### Crystals that contain oxygen: calculated band gap, volume per atom and density

For 17 crystals that contain oxygen, the table gives the band gap, volume per atom and density. These values come from calculations with LDA, carried out in VASP. The mean atomic mass is not a calculated result. It follows directly from the formula.

| crystal | structure | band gap (eV) | mean atomic mass (u) | volume per atom (Å³) | density (g/cm³) |
|---|---|---|---|---|---|
| SnPbO3 | Amm2 | 1.38 | 75 | 13.449 | 9.23 |
| Gd2O3 | P-3m1 | 2.79 | 72 | 13.482 | 8.93 |
| MgTiBi2O6 | R3 | 2.57 | 59 | 12.011 | 8.10 |
| NaLiTa2O6 | Cmmm | 2.27 | 49 | 11.328 | 7.15 |
| Ba2CaWO6 | I4/m | 2.89 | 59 | 14.204 | 6.95 |
| TaVCdO6 | P-1 | 2.11 | 49 | 12.181 | 6.67 |
| SnO2 | CdI2 type | 1.82 | 50 | 12.988 | 6.42 |
| ZrHfGe2O6 | P4/mmm | 1.42 | 51 | 13.244 | 6.41 |
| BaSrTiSnO6 | Pmmm | 2.82 | 49 | 12.669 | 6.39 |
| ZrGe3O8 | Cmmm | 2.05 | 36 | 10.046 | 6.02 |
| MgZn3Cd2O6 | P3m1 | 0.19 | 45 | 12.762 | 5.87 |
| MgSn2O4 | Imma | 0.74 | 47 | 13.409 | 5.76 |
| Zr2SiGeO8 | I-4 | 4.14 | 34 | 9.894 | 5.75 |
| MgZn4CdO6 | R3 | 0.91 | 41 | 12.066 | 5.67 |
| VCdAsO6 | P-1 | 1.29 | 37 | 11.287 | 5.46 |
| Ca2ZrTiS2O4 | I4mm | 2.16 | 35 | 15.725 | 3.67 |
| Na2H2SeO | Pm | 2.13 | 24 | 14.481 | 2.73 |

There is a tendency here: where the mean atomic mass is higher, the density is mostly higher as well. One exception is ZrHfGe2O6 compared with NaLiTa2O6. Although the mean atomic mass of ZrHfGe2O6 is higher, at 51 u against 49 u, its density of 6.41 g/cm³ is lower than the 7.15 g/cm³ of NaLiTa2O6. The density of ZrHfGe2O6 is below that of NaLiTa2O6 even though its atoms are heavier on average. This is explained entirely by the volume per atom, which is 13.244 Å³ for ZrHfGe2O6 and 11.328 Å³ for NaLiTa2O6, since density is mean atomic mass over that volume. The highest density in the table belongs to SnPbO3, at 9.23 g/cm³, and the lowest to Na2H2SeO, at 2.73 g/cm³.

LDA usually gives volumes slightly smaller than measured, and so densities that are slightly too high.